# Calculated net spin moment per atom and density of states near the Fermi level of crystals of two elements

Using PBE in Elk 10.4.9, net spin moment per atom and density of states near the Fermi level were calculated for 6 crystals of two elements, and the table gives the results. All structures come from an earlier relaxation with PBEsol, a different method.

| crystal | net moment per atom (μB) | DOS within 0.2 eV of the Fermi level (states/eV per atom) |
|---|---|---|
| FePd (P4/mmm) | 0.00 | 2.49 |
| RuGe2 (I4/mmm) | 0.07 | 0.93 |
| VAl2 (I4/mmm) | 0.22 | 0.92 |
| AlCo (R-3m) | 0.31 | 0.88 |
| NiO (rock salt) | 0.77 | 0.66 |
| NbFe3 (Fm-3m) | 1.27 | 0.49 |

Sorted by density of states near the Fermi level, the crystals stand in exactly the reverse order of the one by net spin moment per atom, without exception. FePd shows the highest density of states near the Fermi level here (2.49 states/eV per atom), NbFe3 the lowest (0.49 states/eV per atom).